## A comparison of formation energy and minimum optical phonon frequency among crystals of space group C2/m

Using LDA calculations run in the unnamed plane-wave code, the formation energy and minimum optical phonon frequency were determined for 16 crystals of space group C2/m. The results are shown below. The column for the mean atomic mass requires no calculation, as its values are determined by the chemical formula alone.

| crystal | mean atomic mass (u) | formation energy (eV/atom) | min. optical phonon at Γ (cm⁻¹) |
|---|---|---|---|
| SiGe2SnO8 | 35.00 | -2.240 | 158 |
| CaZn3O4 | 37.53 | -1.992 | 119 |
| MgZn3O4 | 35.56 | -1.944 | 136 |
| Ti2NbN3 | 38.44 | -1.898 | 109 |
| TiNbN2 | 42.20 | -1.773 | 67 |
| Zn3SnO4 | 47.36 | -1.355 | -92 |
| Zn3CuO4 | 40.46 | -1.303 | 26 |
| Ti6C5N | 30.11 | -1.168 | 261 |
| Ti4VCrC4 | 34.24 | -0.603 | 180 |
| Co3Ni2Si10 | 38.34 | -0.598 | 131 |
| Ta2Nb4C3 | 85.51 | -0.569 | 114 |
| TiTaAl2 | 70.70 | -0.336 | 98 |
| Cu3Au4PdSn4 | 129.98 | -0.177 | 18 |
| CsRb4 | 94.96 | -0.010 | 14 |
| CsK4 | 57.86 | 0.006 | 20 |
| Mg3Al4 | 25.83 | 0.021 | 106 |

Of the crystals listed, Ti6C5N has the highest minimum optical phonon frequency (261 cm⁻¹), while the lowest minimum optical phonon frequency belongs to Zn3SnO4 (-92 cm⁻¹). The minimum optical phonon frequency and the mean atomic mass broadly move in opposite directions. Where the minimum optical phonon frequency is higher, the mean atomic mass is usually lower. A counterexample is provided by Ta2Nb4C3, whose minimum optical phonon frequency of 114 cm⁻¹ is higher than the 26 cm⁻¹ of Zn3CuO4, while its mean atomic mass of 85.51 u is higher than that of Zn3CuO4, which is 40.46 u. The same kind of departure appears for MgZn3O4 and Mg3Al4. The minimum optical phonon frequency is higher for MgZn3O4 than for Mg3Al4 (136 cm⁻¹ and 106 cm⁻¹), and yet the mean atomic mass of MgZn3O4 is higher (35.56 u, compared with 25.83 u). The 3 crystals that contain carbon have a mean minimum optical phonon frequency of 185 cm⁻¹, while the mean for the remaining crystals is 70 cm⁻¹. It is worth reading the phonon table with one convention in mind. Imaginary frequencies are listed as negative numbers, and a structure that has one is not stable in this form. It should be kept in mind that such calculations say nothing about whether each of these crystals can be made. Some are known only on paper.